Calculated net spin moment per atom and density of states near the Fermi level for crystals of space group Immm

This table covers 18 crystals of space group Immm. Their net spin moment per atom and density of states near the Fermi level come from PBEsol calculations run in VASP 6.6.1.

```
crystal    net moment per atom (μB)  DOS within 0.2 eV of the Fermi level (states/eV per atom)
Mn2CrSe3                       2.11                                                      0.501
Fe2Pd                          1.96                                                      0.930
Co2Pd                          1.25                                                      1.113
MnFeNi5Pt                      1.20                                                      0.798
Co2Ni3                         1.02                                                      1.211
Cr3CN2                         0.71                                                      0.799
CrGe2Se3                       0.67                                                      0.267
Mn3B4                          0.65                                                      0.629
Ni6Pd                          0.59                                                      1.644
CrInF5                         0.57                                                      0.162
VAu2                           0.55                                                      1.095
Ni3Pd2                         0.54                                                      1.618
Sr3Fe2O5                       0.50                                                      0.499
Ti2CrN3                        0.30                                                      0.360
CoRu3                          0.28                                                      1.379
Ti4CrN5                        0.20                                                      0.420
Zr2VN3                         0.20                                                      0.497
Ta2VN3                         0.14                                                      0.571
```

Across the table, the density of states near the Fermi level says little about the net spin moment per atom. Of the crystals listed, 4 contain palladium. Their mean density of states near the Fermi level is 1.326 states/eV per atom, while that of the others is 0.656 states/eV per atom. Mn2CrSe3 and Zr2VN3 have nearly the same density of states near the Fermi level, 0.501 states/eV per atom and 0.497 states/eV per atom, but clearly different net spin moments per atom: 2.11 μB and 0.20 μB.